We calculate the volume per atom, density and density of states near the Fermi level of 9 crystals of space group R3m. We use LDA and run the calculations in SIESTA 5.4.2. The table below shows the results.

| crystal | volume per atom (Å³) | density (g/cm³) | DOS within 0.2 eV of the Fermi level (states/eV per atom) |
|---|---|---|---|
| Al2Au2C3 | 12.881 | 8.912 | 0.41 |
| TaAlW5Mo | 15.436 | 16.446 | 0.65 |
| FeNi2Pd | 11.449 | 10.140 | 1.20 |
| InBAs2 | 20.380 | 5.611 | 0.09 |
| GaSbAsN | 18.981 | 6.133 | 0.41 |
| TaSnPbC | 20.585 | 10.464 | 0.59 |
| InAgSe2 | 27.195 | 5.810 | 0.18 |
| Hf2Ti2N3 | 11.512 | 10.194 | 0.65 |
| AlBSb2 | 23.190 | 5.036 | 0.04 |

As a rule, a higher density of states near the Fermi level comes with a higher density. The rule is a tendency, not a law. An exception is FeNi2Pd against TaSnPbC. Its density of states near the Fermi level is higher (1.20 states/eV per atom against 0.59 states/eV per atom), yet its density is lower (10.140 g/cm³ against 10.464 g/cm³). At the top of the density scale stands TaAlW5Mo, with 16.446 g/cm³. At the bottom stands AlBSb2, with 5.036 g/cm³.